**Comparing work function and density of states near the Fermi level across films that contain copper**

The table below gives the work function and density of states near the Fermi level for 13 films that contain copper. All numbers come from RPBE calculations run in GPAW 26.7.0. These calculations start from structures that had already been relaxed with PBEsol.

| crystal | crystal structure | film | work function (eV) | DOS within 0.2 eV of the Fermi level (states/eV per atom) |
|---|---|---|---|---|
| HfTiCu2Ge2(100) | I4mm | 5.5 Å | 3.94 | 0.779 |
| CoCu(10-10) | NiAs type | 6.4 Å | 3.94 | 0.883 |
| Al2Cu(001) | Immm | 16.6 Å | 4.03 | 0.320 |
| AlCuAg(11-20) | P3m1 | 7.0 Å | 4.03 | 0.274 |
| Co3CuAg2(11-20) | – | 8 Å, Cu at the surface | 4.12 | 0.952 |
| FeCu(110) | P4/mmm | 7.0 Å | 4.31 | 0.802 |
| Co3Cu2(001) | – | 9 Å, Cu at the surface | 4.38 | 0.950 |
| ZrCuSiAs(100) | P4/nmm | 7.3 Å | 4.40 | 0.504 |
| Co3Cu2Si4(110) | – | 11 Å, Cu at the surface | 4.44 | 0.562 |
| Mn2FeCuPd2Si2(110) | – | 8 Å, Cu at the surface | 4.45 | 0.487 |
| ZrCuSi2(100) | P4/nmm | 3.7 Å | 4.47 | 0.656 |
| Cu2AsBr(11-20) | P3m1 | 8.9 Å | 4.48 | 0.531 |
| CuIr2(101) | I4/mcm | 8.8 Å | 4.88 | 1.086 |

In this table, the work function and the density of states near the Fermi level are not clearly related. Co3Cu2(001) and ZrCuSiAs(100) have nearly the same work function, 4.38 eV and 4.40 eV. Their density of states near the Fermi level, however, is clearly different: 0.950 states/eV per atom against 0.504 states/eV per atom. Of the crystals in the table, 4 contain cobalt. Their mean density of states near the Fermi level is 0.837 states/eV per atom. The mean density of states near the Fermi level of all others is 0.604 states/eV per atom.